**Calculated effective hole mass and effective electron mass of crystals with the wurtzite structure**

The values in the table are not measured but calculated: effective hole mass and effective electron mass for 7 crystals with the wurtzite structure, obtained with PBE in FLEUR. The structures were not relaxed with the same method: that step was done earlier with PBEsol. Keep in mind that the mean atomic mass needs no calculation of this kind, since the formula alone fixes it.

\begin{tabular}{lrrr}
\hline
crystal & hole mass (mₑ) & mean atomic mass (u) & electron mass (mₑ) \\
\hline
GaAs & 0.1 & 72.3 & 0.03 \\
AlSb & 0.2 & 74.4 & 0.15 \\
BAs & 0.3 & 42.9 & 0.32 \\
ZnSe & 0.3 & 72.2 & 0.10 \\
BN & 0.7 & 12.4 & 0.42 \\
GaP & 0.3 & 50.3 & 0.18 \\
BP & 0.4 & 20.9 & 0.35 \\
\hline
\end{tabular}

Of the crystals in the table, BN has the largest effective hole mass, 0.7 mₑ, and GaAs the smallest, 0.1 mₑ. On the whole, the effective hole mass decreases as the mean atomic mass increases.

Not every pair follows this. Although AlSb has a higher mean atomic mass than GaAs (74.4 u against 72.3 u), its effective hole mass is larger (0.2 mₑ against 0.1 mₑ). Splitting the table helps: the 3 crystals that contain boron average 0.5 mₑ in effective hole mass, while the others average 0.2 mₑ. Going down the group, the effective hole mass falls at each step: BN 0.7 mₑ, BP 0.4 mₑ, BAs 0.3 mₑ.